### Density and band gap of crystals with the zinc-blende structure, calculated values

The following table gives the density and band gap for 14 crystals with the zinc-blende structure. These values come from r2SCAN calculations carried out in the unnamed code.

```
crystal  density (g/cm³)  band gap (eV)
BBi                  8.8            0.4
WS                   6.9            0.0
KF                   1.9            5.8
NbAs                 5.8            0.0
NaF                  2.1            6.3
MgTe                 3.7            3.1
MgSe                 3.3            3.3
RuSe                 7.3            0.0
InAs                 5.5            0.1
MgS                  2.1            4.1
MgO                  2.8            4.3
TaN                 12.2            0.0
AlNi                 3.8            0.0
HgTe                 7.7            0.0
```

Crystals with a higher density tend to have a smaller band gap. BBi departs from this trend. Its density is higher than that of AlNi (8.8 g/cm³ against 3.8 g/cm³), yet its band gap is larger (0.4 eV against 0.0 eV). Crystals that contain magnesium, 4 in number, have a mean band gap of 3.7 eV, whereas the others have one of 1.3 eV.